Comparison of crystals that contain chromium by calculated degree of spin polarisation near the Fermi level and density of states near the Fermi level

Listed below are the degree of spin polarisation near the Fermi level and density of states near the Fermi level of 6 crystals that contain chromium, as calculated with r2SCAN+rVV10 in VASP 6.6.1. The geometries used here had been obtained beforehand by relaxation with LDA. It should be kept in mind that the mean atomic mass follows from the formula and is not a calculated result.

```json
[
  {"crystal": "MnCrAl2", "structure": "Heusler", "degree of spin polarisation (%)": 66.64, "DOS within 0.2 eV of the Fermi level (states/eV per atom)": 0.385, "mean atomic mass (u)": 40.2},
  {"crystal": "MnCrGa2", "structure": "Heusler", "degree of spin polarisation (%)": 58.48, "DOS within 0.2 eV of the Fermi level (states/eV per atom)": 0.420, "mean atomic mass (u)": 61.6},
  {"crystal": "CrCoAs", "structure": "P4/nmm", "degree of spin polarisation (%)": 59.81, "DOS within 0.2 eV of the Fermi level (states/eV per atom)": 0.852, "mean atomic mass (u)": 62.0},
  {"crystal": "Hf2NbCr2N5", "structure": "R3m", "degree of spin polarisation (%)": 2.59, "DOS within 0.2 eV of the Fermi level (states/eV per atom)": 0.290, "mean atomic mass (u)": 62.4},
  {"crystal": "MnCrGe2", "structure": "Heusler", "degree of spin polarisation (%)": 34.59, "DOS within 0.2 eV of the Fermi level (states/eV per atom)": 0.278, "mean atomic mass (u)": 63.0},
  {"crystal": "CrSb", "structure": "NiAs type", "degree of spin polarisation (%)": 35.99, "DOS within 0.2 eV of the Fermi level (states/eV per atom)": 0.409, "mean atomic mass (u)": 86.9}
]
```

Values of the degree of spin polarisation near the Fermi level range from 2.59 % for Hf2NbCr2N5 to 66.64 % for MnCrAl2. In most cases, the degree of spin polarisation near the Fermi level is lower where the mean atomic mass is higher.

The tendency does not hold for CrSb and Hf2NbCr2N5. With a mean atomic mass of 86.9 u, CrSb exceeds Hf2NbCr2N5 (62.4 u), but its degree of spin polarisation near the Fermi level, 35.99 %, is higher than that of Hf2NbCr2N5, 2.59 %. Averaged over the 3 crystals that contain manganese, the degree of spin polarisation near the Fermi level is 53.24 %. For the other crystals, the average is 32.80 %.